Crystals that contain niobium, density of states near the Fermi level and mean nearest-neighbour distance

Calculated density of states near the Fermi level and mean nearest-neighbour distance for 8 crystals that contain niobium (PBEsol, VASP). The mean atomic mass needs no calculation beyond the formula.

\begin{tabular}{lrrrr}
\hline
crystal & structure & mean atomic mass (u) & DOS within 0.2 eV of the Fermi level (states/eV per atom) & mean nearest-neighbour distance (Å) \\
\hline
NbVBC & P3m1 & 42 & 0.5 & 1.9699 \\
Ti2NbVN4 & R3m & 37 & 0.5 & 2.0889 \\
TaNb4N5 & I4/mmm & 62 & 0.5 & 2.1672 \\
NbFe2 & cubic Laves & 68 & 1.4 & 2.4993 \\
Nb4AsP3 & Pmm2 & 67 & 0.1 & 2.5275 \\
NbVTe4 & Cmmm & 109 & 0.9 & 2.6433 \\
Ti3NbSi2Ge2 & Pmm2 & 55 & 0.5 & 2.6738 \\
Nb3AlRu2 & P4/mmm & 85 & 0.8 & 2.7294 \\
\hline
\end{tabular}

On the whole, crystals with a larger mean nearest-neighbour distance also have a higher mean atomic mass, though not without exception. Against the trend, Ti3NbSi2Ge2 has a mean atomic mass of 55 u, lower than the 68 u of NbFe2, even though its mean nearest-neighbour distance of 2.6738 Å is larger than the 2.4993 Å of NbFe2.